## Calculated minimum direct gaps for crystals that contain silicon

Listed below are 8 crystals that contain silicon with their minimum direct gaps, as calculated with PBE in CP2K. Before these calculations, all structures had been relaxed using PBEsol. The mean atomic mass was not a calculated result. It followed directly from the chemical formula.

```
crystal,structure,mean atomic mass (u),minimum direct gap (eV)
Si3Ge2Sn,Imm2,58.04,0.29
Si5Ge3,P-43m,44.79,0.62
Si2Ge,C2/m,42.93,0.69
HfSi2C3,P3m1,45.12,1.09
ZrSi3O8,Cmmm,25.29,2.93
Si3N4,I-43d,20.04,4.31
YScSi2O7,C2,27.46,4.97
SiO2,Pccn,20.03,5.61
```

The largest minimum direct gap was calculated for SiO2, at 5.61 eV, and the smallest minimum direct gap for Si3Ge2Sn, at 0.29 eV. A higher mean atomic mass mostly went together with a smaller minimum direct gap. The tendency did not hold for HfSi2C3 and Si5Ge3. With a higher mean atomic mass (45.12 u against 44.79 u), HfSi2C3 nevertheless had the larger minimum direct gap of the two (1.09 eV against 0.62 eV). Taken separately, the 3 crystals that contain germanium averaged 0.53 eV in minimum direct gap, while the others averaged 3.78 eV.